This table holds mean nearest-neighbour distance and density of 16 crystals that contain arsenic. None of it is measured. I calculated everything with PBE in GPAW.

| crystal | mean nearest-neighbour distance (Å) | density (g/cm³) |
|---|---|---|
| AlCuGeAs2 (Pmmm) | 2.59 | 5.100 |
| BaAs2 (P6/mmm) | 2.97 | 5.474 |
| NaFeNiAs2 (I-4m2) | 2.50 | 5.405 |
| GaBAs2 (P3m1) | 2.23 | 5.106 |
| AlInSbAs (Pm) | 2.61 | 4.755 |
| Ca4BiAs (I4mm) | 3.11 | 3.997 |
| Ga4As3P (P3m1) | 2.46 | 4.765 |
| CaPd2As2 (I4/mmm) | 2.68 | 6.862 |
| GaInAsP (P3m1) | 2.47 | 4.792 |
| In4SbAs2N (Pm) | 2.46 | 5.752 |
| GaB5As6 (Cm) | 2.11 | 5.148 |
| AlGaIn4As6 (C222) | 2.59 | 5.074 |
| Nb6AsP5 (C2) | 2.54 | 6.706 |
| SiAs2O5 (Cmc2_1) | 1.73 | 3.473 |
| In4SbAsP2 (Pmm2) | 2.65 | 5.077 |
| In3AsPN (P3m1) | 2.40 | 5.431 |

Of all entries, Ca4BiAs has the largest mean nearest-neighbour distance (3.11 Å) and SiAs2O5 the smallest (1.73 Å). There is no obvious link between the mean nearest-neighbour distance and the density in these data. The mean nearest-neighbour distance hardly differs between AlCuGeAs2 (2.59 Å) and Nb6AsP5 (2.54 Å). The density does: 5.100 g/cm³ against 6.706 g/cm³.

PBE usually gives volumes slightly larger than measured, and so densities slightly too low.